The maximum gap near the Fermi level and maximum atomic spin moment shown for these 12 point defects in crystals that contain gallium come from PW91 calculations run in GPAW. The geometries used here had been relaxed with PBEsol.

| crystal | crystal structure | defect | max. gap near the Fermi level (eV) | max. spin moment of an atom (μB) |
|---|---|---|---|---|
| GaAl3N4 | P3m1 | Fe-doped, cell of 32 atoms | 0.65 | 3.65 |
| GaAlN2 | P3m1 | Al vacancy (site 2 of 2), cell of 31 atoms | 1.50 | 0.25 |
| Ga2InN3 | I-4m2 | In vacancy, cell of 29 atoms | 0.39 | 0.22 |
| AlGaO3 | C2/m | Pb-doped, cell of 30 atoms | 1.53 | 0.19 |
| AlGa3O6 | R3 | Ga vacancy (site 3 of 3), cell of 39 atoms | 3.14 | 0.28 |
| GaInN2 | R3m | Ga vacancy, cell of 27 atoms | 0.29 | 0.22 |
| AlGa2InO6 | R3 | Cd-doped, cell of 40 atoms | 2.54 | 0.08 |
| Ga2InAs3 | I-4m2 | Ti-doped, cell of 30 atoms | 0.58 | 0.61 |
| Y2GaN3 | P3m1 | Y vacancy (site 1 of 4), cell of 35 atoms | 0.51 | 0.24 |
| AlGa4InP6 | Cm | Ga-on-P antisite (site 2 of 6), cell of 24 atoms | 0.44 | 0.00 |
| Al2Ga3InN6 | P3m1 | N vacancy (site 4 of 6), cell of 35 atoms | 1.09 | 0.05 |
| ZnGa2O4 | spinel | Au-doped, cell of 28 atoms | 0.77 | 0.47 |

At 3.65 μB, the maximum atomic spin moment of Fe-doped GaAl3N4 is the largest in the table. That of the Ga-on-P antisite in AlGa4InP6, at 0.00 μB, is the smallest. In this table, the maximum atomic spin moment and the maximum gap near the Fermi level show no clear relation.